**Table of elastic constant C33, Young's modulus and transverse speed of sound for crystals of space group P-6m2 that contain nickel**

Below are 8 crystals of space group P-6m2 that contain nickel with their elastic constant C33, Young's modulus and transverse speed of sound. All values were calculated with PET-OMat-S using UPET 0.3.1.

| crystal | C33 (GPa) | Young's modulus (GPa) | transverse speed of sound (km/s) |
|---|---|---|---|
| FeNiIr2 | 460.26 | 317.73 | 2.732 |
| La2Zn2CoNi7 | 239.17 | 138.97 | 2.546 |
| Y2NiSi3 | 123.07 | 115.13 | 3.043 |
| InNi2Cu | 216.62 | 111.13 | 2.288 |
| NiAg3 | 172.13 | 90.51 | 1.835 |
| CdNi2Ag2Ge | 168.67 | 85.55 | 1.829 |
| CdNi2Cu2Ge | 243.90 | 68.57 | 1.655 |
| CdNi2Au2Ge | 193.48 | 52.98 | 1.220 |

The highest Young's modulus in the table belongs to FeNiIr2 (317.73 GPa), the lowest to CdNi2Au2Ge (52.98 GPa). On the whole, sorting by Young's modulus also sorts by transverse speed of sound, with some departures. FeNiIr2 and Y2NiSi3 do not fit. The Young's modulus is higher for FeNiIr2 (317.73 GPa against 115.13 GPa), while the transverse speed of sound of FeNiIr2 is lower (2.732 km/s against 3.043 km/s). The 3 crystals that contain cadmium have a mean Young's modulus of 69.03 GPa, the others one of 154.69 GPa. In the series CdNi2Cu2Ge 68.57 GPa, CdNi2Ag2Ge 85.55 GPa, CdNi2Au2Ge 52.98 GPa, the Young's modulus shows no steady trend down the group.